**Crystals that contain tungsten: elastic constant C11, maximum zone-centre phonon frequency without LO shift and Young's modulus**

The table lists the elastic constant C11, maximum zone-centre phonon frequency without LO shift and Young's modulus of 10 crystals that contain tungsten. All values were calculated with MACE-MPA-0 in MACE 0.3.16.

| crystal | structure | C11 (GPa) | max. phonon at Γ, no LO shift (cm⁻¹) | Young's modulus (GPa) |
|---|---|---|---|---|
| WAs2 | P6_3/mmc | 173 | 280.25 | 93.0 |
| Li2TiWO6 | R3 | 195 | 889.28 | 153.9 |
| TaAl5CuW | P4/mmm | 203 | 328.05 | 192.5 |
| WMoN2 | P3m1 | 288 | 538.83 | 143.6 |
| Ni6WMo | P-6m2 | 330 | 219.10 | 232.7 |
| TaCo2W2 | I4/mmm | 337 | 173.45 | 224.1 |
| NiW3 | Cu3Au type | 349 | 155.41 | 205.7 |
| TaNbW2 | P4/mmm | 398 | 220.95 | 247.5 |
| WMo7N8 | P-6m2 | 682 | 622.08 | 540.9 |
| W3Mo5N8 | P-6m2 | 724 | 617.39 | 565.6 |

There is a tendency for Young's modulus and elastic constant C11 to move in the same direction. Crystals with a higher Young's modulus mostly show a higher elastic constant C11. Compare Ni6WMo with NiW3. The Young's modulus is 232.7 GPa for Ni6WMo and 205.7 GPa for NiW3. The elastic constant C11, however, is 330 GPa for Ni6WMo and 349 GPa for NiW3, so that of Ni6WMo is lower.